The distance to the site's neighbours, substitution energy and change in volume per atom of 11 tantalum-doped crystals were computed at the PET-OMAD-S level with UPET. The table below collects the results.

```
crystal    crystal structure                      defect  mean distance to neighbours (Å)  substitution energy (eV)  change in volume (%)
YB2C2                 P4/mbm  Ta-doped, cell of 40 atoms                             2.61                       3.7                -2.313
ZrTe                 WC type  Ta-doped, cell of 36 atoms                             2.85                       2.3                -0.748
ZrAl3                 I4/mmm  Ta-doped, cell of 32 atoms                             2.85                       1.1                -1.220
CaZrPt6               P4/mmm  Ta-doped, cell of 32 atoms                             2.77                       1.0                -0.436
Sc6InCd                P-6m2  Ta-doped, cell of 24 atoms                             3.08                       0.9                -1.539
Ti3VSi8                 C222  Ta-doped, cell of 24 atoms                             2.68                       0.3                 0.546
NbSi2                 P6_422  Ta-doped, cell of 27 atoms                             2.70                       0.2                -0.083
WO3                   P4/nmm  Ta-doped, cell of 32 atoms                             1.93                      -0.9                 0.950
Ba2MgWO6               Fm-3m  Ta-doped, cell of 40 atoms                             1.99                      -1.3                 0.538
IrO2                P4_2/mnm  Ta-doped, cell of 24 atoms                             1.98                      -5.9                 1.768
Li2PtOsO6                R-3  Ta-doped, cell of 40 atoms                             1.96                      -6.2                 1.072
```

As a tendency, the distance to the site's neighbours was smaller for crystals with a larger change in volume per atom. One exception was Ta-doped ZrTe: its change in volume per atom was larger than that of Ta-doped YB2C2 (-0.748 % against -2.313 %), yet its distance to the site's neighbours was larger (2.85 Å against 2.61 Å). Ta-doped Sc6InCd had the largest distance to the site's neighbours in the table (3.08 Å), and Ta-doped WO3 had the smallest distance to the site's neighbours (1.93 Å). The pure elements served as the reservoir for exchanged atoms, and the defects were neutral.